Computed degree of spin polarisation near the Fermi level, net spin moment per atom and density of states near the Fermi level of selected crystals of space group I4/mmm

For 8 crystals of space group I4/mmm, the degree of spin polarisation near the Fermi level, net spin moment per atom and density of states near the Fermi level given below were obtained from r2SCAN calculations performed in VASP. Geometries were taken from a prior relaxation with PBEsol. Unlike the other quantities, the mean atomic mass is obtained from the formula rather than from the calculations.

| crystal | mean atomic mass (u) | degree of spin polarisation (%) | net moment per atom (μB) | DOS within 0.2 eV of the Fermi level (states/eV per atom) |
|---|---|---|---|---|
| Ni3Cu4 | 61.47 | 40.39 | 0.16 | 0.745 |
| Al2Co2Cu | 47.08 | 60.18 | 0.54 | 0.703 |
| CaFe2Sb2 | 79.06 | 64.87 | 0.98 | 0.712 |
| GdTiGe | 92.58 | 26.87 | 3.00 | 0.360 |
| CaCo2P2 | 43.98 | 22.40 | 0.26 | 0.452 |
| CaCo2As2 | 61.56 | 14.59 | 0.32 | 0.464 |
| CsFe2As2 | 78.89 | 33.44 | 0.46 | 0.593 |
| FeCo2Pd | 70.03 | 62.84 | 1.74 | 0.688 |

In most cases, the mean atomic mass is higher where the net spin moment per atom is larger. Al2Co2Cu and CaCo2As2 depart from this tendency. Al2Co2Cu has the larger net spin moment per atom (0.54 μB against 0.32 μB), yet its mean atomic mass (47.08 u) is lower than that of CaCo2As2 (61.56 u). With 3.00 μB, GdTiGe shows the largest net spin moment per atom of the crystals listed, whereas Ni3Cu4 shows the smallest net spin moment per atom, 0.16 μB.